For this exercise we computed the band gap and effective hole mass of 6 crystals that contain yttrium with BLYP, using SIESTA 5.4.2, and collected the results in the following table. The crystal structures used here had been relaxed beforehand with PBEsol. Keep in mind that the mean atomic mass needs no calculation at all: the formula alone determines it. The band gaps from BLYP are usually smaller than measured band gaps.

```
crystal	structure	mean atomic mass (u)	band gap (eV)	hole mass (mₑ)
La2YAu3O6	C2/m	87.80	2.7	1.4
YTaO4	P-4m2	55.64	2.3	1.3
YSc3In3N7	R3m	47.59	0.9	0.4
Y2GaInO6	P-6m2	45.83	2.4	1.2
Li3La2YO6	C2/m	40.30	3.4	2.2
YSc3Ga3N7	R3m	37.93	0.6	0.6
```

The effective hole mass is largest for Li3La2YO6, at 2.2 mₑ, and smallest for YSc3In3N7, at 0.4 mₑ. If you plot the band gap against the effective hole mass, most points follow a rising trend, so a larger effective hole mass usually means a larger band gap. Contrary to this tendency, YTaO4 has a larger effective hole mass than Y2GaInO6 (1.3 mₑ against 1.2 mₑ), while its band gap is smaller (2.3 eV against 2.4 eV).